The table lists the band gaps of 9 crystals that contain gallium, calculated with RPBE+D3 in GPAW. The crystal structures were relaxed beforehand with a different method, PBEsol. Values of mean atomic mass follow from each formula and are not outputs of the calculations.

```
crystal           mean atomic mass (u)  band gap (eV)
Ga2InSbN2 (Imm2)                  67.3           0.00
GaInSbN (P3m1)                    80.1           0.00
GaIn2Sb3 (P3m1)                  110.8           0.00
Ga3SbAs2 (C222)                   80.1           0.21
Ga4SbAsP2 (I-4)                   67.2           0.90
GaAlAs2 (R3m)                     61.6           0.98
GaIn2P3 (Imm2)                    65.4           1.04
Al2GaP3 (Imm2)                    36.1           1.69
GaAlN2 (Cm)                       31.2           3.11
```

Where the mean atomic mass is higher, the band gap is usually smaller. Compare Ga3SbAs2 and Ga2InSbN2: the mean atomic mass is 80.1 u for Ga3SbAs2 and 67.3 u for Ga2InSbN2, yet the band gap of Ga3SbAs2, 0.21 eV, is larger than that of Ga2InSbN2, 0.00 eV. The 3 crystals that contain aluminium have a mean band gap of 1.93 eV, the others a mean of 0.36 eV.